Crystals that contain zinc: net spin moment per atom, density and mean nearest-neighbour distance

The net spin moment per atom, density and mean nearest-neighbour distance listed here for 12 crystals that contain zinc are calculated values. We obtained them with PBE in GPAW 26.7.0. The mean atomic mass is included for reference. It follows from the formula and involves no calculation of the crystal.

| crystal | structure | net moment per atom (μB) | density (g/cm³) | mean nearest-neighbour distance (Å) | mean atomic mass (u) |
|---|---|---|---|---|---|
| MnZnSO | P3m1 | 1.250 | 4.16 | 2.11 | 42.09 |
| Zn2FePd | P4/mmm | 0.555 | 8.90 | 2.63 | 73.26 |
| ZnNiO2 | R-3m | 0.500 | 6.66 | 2.13 | 39.02 |
| MnZnSb2O7 | C2 | 0.453 | 4.83 | 1.95 | 43.26 |
| TiZn2 | P6_3/mmc | 0.405 | 6.54 | 2.63 | 59.54 |
| NbV2Zn | Ama2 | 0.080 | 7.27 | 2.50 | 65.04 |
| LaCeZn17 | R3m | 0.035 | 7.33 | 2.65 | 73.18 |
| Na2VZnO4 | P-6m2 | 0.031 | 3.49 | 1.96 | 28.29 |
| Zn4Cr3Cu | Im-3m | 0.000 | 7.10 | 2.63 | 60.13 |
| MnZnPI | Cm | 0.000 | 4.36 | 2.43 | 69.55 |
| Mn3Zn4Cu | Im-3m | 0.000 | 7.50 | 2.60 | 61.23 |
| ZnNiSeS | Cm | 0.000 | 4.96 | 2.31 | 58.78 |

We see no clear connection between the net spin moment per atom and the mean nearest-neighbour distance of these crystals. Averaging the net spin moment per atom over the 4 crystals that contain oxygen gives 0.558 μB. The same average over the other crystals gives 0.134 μB.

Whether all of these crystals can be made is not something these calculations show. A few of them exist only on paper.